For 7 crystals that contain fluorine we calculated the minimum direct gap, formation energy and mean nearest-neighbour distance with rVV10, using the unnamed code, and the results are collected in the table below.

<table>
<tr><th>crystal</th><th>minimum direct gap (eV)</th><th>formation energy (eV/atom)</th><th>mean nearest-neighbour distance (Å)</th></tr>
<tr><td>C5F4 (P2_1/c)</td><td>2.900</td><td>-0.832</td><td>1.358</td></tr>
<tr><td>CdPbPF (P4/nmm)</td><td>0.982</td><td>-0.881</td><td>2.659</td></tr>
<tr><td>CuF2 (Pbca)</td><td>0.953</td><td>-1.639</td><td>1.941</td></tr>
<tr><td>H7C14N2F (P-1)</td><td>0.173</td><td>-0.084</td><td>1.192</td></tr>
<tr><td>CaCdPF (P4/nmm)</td><td>1.065</td><td>-1.810</td><td>2.555</td></tr>
<tr><td>HgH4C3NF2 (P-1)</td><td>2.196</td><td>-0.512</td><td>1.439</td></tr>
<tr><td>SrCdPF (P4/nmm)</td><td>1.108</td><td>-1.888</td><td>2.622</td></tr>
</table>

At one end of the range sits H7C14N2F, whose formation energy is -0.084 eV/atom, and at the other end sits SrCdPF, with -1.888 eV/atom. The mean nearest-neighbour distance and the formation energy broadly move in opposite directions: a larger mean nearest-neighbour distance usually comes with a lower formation energy. CdPbPF and CaCdPF run against this tendency. Although the mean nearest-neighbour distance of CdPbPF is larger, 2.659 Å as against 2.555 Å, its formation energy (-0.881 eV/atom) is higher than that of CaCdPF (-1.810 eV/atom). CdPbPF and SrCdPF differ little in mean nearest-neighbour distance, at 2.659 Å and 2.622 Å, but clearly in formation energy, at -0.881 eV/atom and -1.888 eV/atom. For the 3 crystals that contain carbon, the mean formation energy comes to -0.476 eV/atom, and for the rest it comes to -1.554 eV/atom.